Here you will find 10 crystals of space group R-3 that contain oxygen, each with its lattice parameter a, shear modulus and elastic constant C11 as calculated in the unnamed plane-wave code at the PBE level.

| crystal | a (Å) | shear modulus (GPa) | C11 (GPa) |
|---|---|---|---|
| MgSiO3 | 4.78 | 117.02 | 416.6 |
| MgMnO3 | 4.98 | 89.64 | 314.6 |
| MgGeO3 | 5.01 | 92.21 | 333.9 |
| Li2TaAsO6 | 5.06 | 112.38 | 297.6 |
| MgSnO3 | 5.33 | 73.26 | 271.0 |
| Na2TaAsO6 | 5.36 | 95.41 | 308.6 |
| NaTaO3 | 5.38 | 38.69 | 206.9 |
| Lu4Ti3O12 | 5.40 | 89.12 | 340.4 |
| GaIn3O6 | 5.45 | 59.98 | 258.3 |
| La2FeBiO6 | 6.05 | 39.08 | 213.3 |

Of all the crystals listed, La2FeBiO6 comes out with the largest lattice parameter a (6.05 Å), while MgSiO3 has the smallest (4.78 Å). Crystals with a higher shear modulus mostly have a smaller lattice parameter a. Li2TaAsO6 and MgMnO3 go against this: Li2TaAsO6 has a shear modulus of 112.38 GPa and MgMnO3 one of 89.64 GPa, but the lattice parameter a is 5.06 Å for Li2TaAsO6 and 4.98 Å for MgMnO3, so that of Li2TaAsO6 is larger.